### Calculated band gap, surface energy and ionisation energy of films that contain cadmium

This table collects the calculated band gap, surface energy and ionisation energy of 11 films that contain cadmium. VASP serves for all calculations, which use PBEsol.

\begin{tabular}{lrrrrr}
\hline
crystal & crystal structure & film & band gap (eV) & surface energy (J/m²) & ionisation energy (eV) \\
\hline
Cd2SeS(110) & P4/mmm & 5.5 Å & 0.7 & 0.27 & 5.29 \\
Na2CdSnSe4(010) & C2/m & 6.0 Å & 0.7 & 0.44 & 4.51 \\
CdHgS2(100) & Pna2\_1 & 10.8 Å & 0.9 & 0.29 & 5.70 \\
CdBiS2Cl(001) & Pnma & 12.5 Å & 1.0 & 0.46 & 5.11 \\
ZnCd2Te2Se(11-20) & P3m1 & 6.6 Å & 1.5 & 0.31 & 5.35 \\
MgZn2CdTe4(010) & Cm & 11.0 Å & 1.7 & 0.31 & 5.34 \\
Cd2PbS3(100) & Imm2 & 8.4 Å & 1.8 & 0.30 & 5.11 \\
Mg2ZnCdO4(11-20) & P3m1 & 5.0 Å & 1.8 & 1.12 & 5.67 \\
MgCdTe2(110) & I-42d & 6.9 Å & 1.9 & 0.34 & 5.51 \\
MgCdSeS(11-20) & R3m & 4.2 Å & 2.6 & 0.39 & 6.24 \\
MgZn3CdS5(11-20) & R3m & 3.9 Å & 2.7 & 0.40 & 6.29 \\
\hline
\end{tabular}

The ionisation energy ranges from 4.51 eV for Na2CdSnSe4(010) to 6.29 eV for MgZn3CdS5(11-20). The ionisation energy and the band gap follow a common trend: where the ionisation energy is higher, the band gap is usually larger too. CdHgS2(100) and Cd2PbS3(100) illustrate a departure: the ionisation energy is 5.70 eV for CdHgS2(100) and 5.11 eV for Cd2PbS3(100), but the band gap of CdHgS2(100) (0.9 eV) is smaller than that of Cd2PbS3(100) (1.8 eV).